## Computed band gap and electron affinity for a set of films that contain oxygen

We start with 16 films that contain oxygen. Their band gap and electron affinity were calculated with r2SCAN in VASP 6.6.1, and the table shows the results. Before these calculations, the structures had been relaxed with another method, PBEsol.

```
crystal         crystal structure                    film  band gap (eV)  electron affinity (eV)
Li2CO3(001)                  C2/c                  11.2 Å          5.774                   0.692
HfO2(100)                       –  12 Å, O at the surface          4.562                   3.457
ZrGeO4(001)                I4_1/a                  10.5 Å          4.449                   3.450
SiO2(010)                  Pna2_1                  10.6 Å          4.338                   4.014
ZrO2(100)                P4_2/nmc                   9.0 Å          3.487                   1.830
TiSiO4(100)                Pmn2_1                   8.4 Å          2.625                   3.893
MgZn3O4(11-20)               P3m1                   4.9 Å          2.330                   3.678
CaSb2O6(11-20)              P-31m                  10.5 Å          2.321                   5.220
SnO2(100)                       –  12 Å, O at the surface          2.003                   6.480
LiGaO2(001)              I4_1/amd                   6.4 Å          1.903                   3.970
GeSnO4(010)                  Cmmm                   6.6 Å          1.801                   6.258
In2O3(0001)                  R-3c                   4.9 Å          1.717                   4.062
ZrSiO4(110)                 F-43m                  11.7 Å          1.569                   4.087
HfTeO(11-20)                 P3m1                   5.3 Å          1.318                   4.162
MnWO4(001)                   P2/c                   7.5 Å          1.316                   4.272
Rh2O3(0001)                  R-3c                   9.2 Å          0.716                   4.445
```

Crystals with a larger electron affinity tend to have a smaller band gap, although the trend is not strict. Not every pair follows this pattern. Compare SnO2(100) and HfTeO(11-20): SnO2(100) has the larger electron affinity, 6.480 eV to 4.162 eV, and still its band gap, 2.003 eV, is larger than the 1.318 eV of HfTeO(11-20).